Density of states near the Fermi level and lattice parameter a for crystals of space group P3m1 that contain antimony

For 7 crystals of space group P3m1 that contain antimony, the density of states near the Fermi level and lattice parameter a were calculated with vdW-DF-C09 in SIESTA. The values are given below. Mean atomic masses are taken from the formulas, not from the calculations.

| crystal | mean atomic mass (u) | DOS within 0.2 eV of the Fermi level (states/eV per atom) | a (Å) |
|---|---|---|---|
| BSbP2 | 49 | 0.250 | 3.175 |
| AlGa3SbN3 | 50 | 0.167 | 3.161 |
| InBSbN | 65 | 0.128 | 3.628 |
| CaAlCuSb2 | 75 | 0.079 | 4.427 |
| In2SbP | 96 | 0.057 | 4.397 |
| GaGe2SbTe5 | 108 | 0.263 | 4.204 |
| CdSnSb2 | 119 | 0.248 | 4.641 |

Where the lattice parameter a is larger, the mean atomic mass is mostly higher too. Against the tendency, the mean atomic mass of CaAlCuSb2 is lower than that of GaGe2SbTe5 (75 u against 108 u), although CaAlCuSb2 has the larger lattice parameter a (4.427 Å against 4.204 Å). Of all entries, the lattice parameter a is largest for CdSnSb2, at 4.641 Å, and smallest for AlGa3SbN3, at 3.161 Å.

It is not shown by these calculations that all of the crystals can be made. Some exist only on paper.